**Results for crystals of two elements: density, mean nearest-neighbour distance and minimum optical phonon frequency**

The table lists density, mean nearest-neighbour distance and minimum optical phonon frequency for 11 crystals of two elements, all calculated with PW91 in SIESTA.

```
crystal,density (g/cm³),mean nearest-neighbour distance (Å),min. optical phonon at Γ (cm⁻¹)
HfB2 (P6/mmm),11.06,2.0539,440
NbP (WC type),6.36,2.5529,320
Mg2Ge (antifluorite),3.00,2.7924,209
MoSi2 (P6_222),6.15,2.5779,194
MnFe3 (Pmm2),8.98,2.4139,166
BaSi2 (CdI2 type),4.12,2.7551,138
FePd3 (Cu3Au type),10.57,2.7516,134
TaMo5 (P2/m),11.28,2.7320,122
NaSn2 (I4/mmm),5.03,3.2350,99
Na3Bi (Fm-3m),4.04,3.3366,79
Au5Bi (R32),16.81,2.9475,25
```

In most pairs of crystals, the one with the larger mean nearest-neighbour distance had the lower minimum optical phonon frequency. Mg2Ge and TaMo5 did not fit the tendency. Mg2Ge had the larger mean nearest-neighbour distance, 2.7924 Å against 2.7320 Å, and still the higher minimum optical phonon frequency, 209 cm⁻¹ against 122 cm⁻¹. The minimum optical phonon frequency ranged from 25 cm⁻¹ for Au5Bi to 440 cm⁻¹ for HfB2.

PW91 usually gives volumes slightly larger than measured, and so densities slightly too low.